## Minimum direct gap and ionisation energy of films with (11-20) faces

The table lists minimum direct gap and ionisation energy for 7 films with (11-20) faces, calculated with revPBE in GPAW. The crystal structures used here had been relaxed beforehand with LDA.

```
crystal           crystal structure    film  minimum direct gap (eV)  ionisation energy (eV)
Si3GeSnC3(11-20)               P3m1   8.3 Å                     0.19                   4.233
AlGaPN(11-20)                  P3m1   8.6 Å                     1.36                   4.814
BeGeAs2(11-20)                  R3m   3.8 Å                     1.38                   5.125
Al2BiAs(11-20)                  R3m   4.2 Å                     1.75                   5.002
CdHgSeS(11-20)                 P3m1   4.2 Å                     2.11                   5.525
ZnCdSe2(11-20)                  R3m   4.1 Å                     2.47                   5.579
LiTaO3(11-20)                   R3c  10.2 Å                     3.39                   6.769
```

There is a general tendency for a larger minimum direct gap to go with a higher ionisation energy. The comparison of Al2BiAs(11-20) with BeGeAs2(11-20) runs against the tendency: the minimum direct gap of Al2BiAs(11-20) is larger (1.75 eV against 1.38 eV), whereas its ionisation energy is lower (5.002 eV against 5.125 eV). Of all the entries, LiTaO3(11-20) reaches the highest ionisation energy and Si3GeSnC3(11-20) the lowest, with 6.769 eV and 4.233 eV respectively.